# Calculated density and lattice parameter a of crystals of space group P3m1 that contain tin

We used SIESTA with PW91 to calculate the density and lattice parameter a of 9 crystals of space group P3m1 that contain tin. The table shows the values. The mean atomic mass is not a calculated result. It follows from the formula.

| crystal | density (g/cm³) | a (Å) | mean atomic mass (u) |
|---|---|---|---|
| Si2Ge5Sn | 4.475 | 4.12 | 67.3 |
| Si2SnC3 | 4.636 | 3.28 | 35.2 |
| MgSnN2 | 4.785 | 3.48 | 42.8 |
| SiSn | 4.307 | 4.31 | 73.4 |
| Cu2AgSn | 8.898 | 4.52 | 88.4 |
| Si2SnPb5 | 6.821 | 4.68 | 151.4 |
| Si3Sn | 3.456 | 4.08 | 50.7 |
| Si2SnC5 | 4.310 | 3.13 | 29.4 |
| Ge5Sn7 | 5.208 | 4.46 | 99.5 |

The lattice parameter a tends to be larger in crystals whose mean atomic mass is higher. Compare Ge5Sn7 and Cu2AgSn. The mean atomic mass is 99.5 u for Ge5Sn7 and 88.4 u for Cu2AgSn. The lattice parameter a of Ge5Sn7, 4.46 Å, is nevertheless smaller than that of Cu2AgSn, 4.52 Å.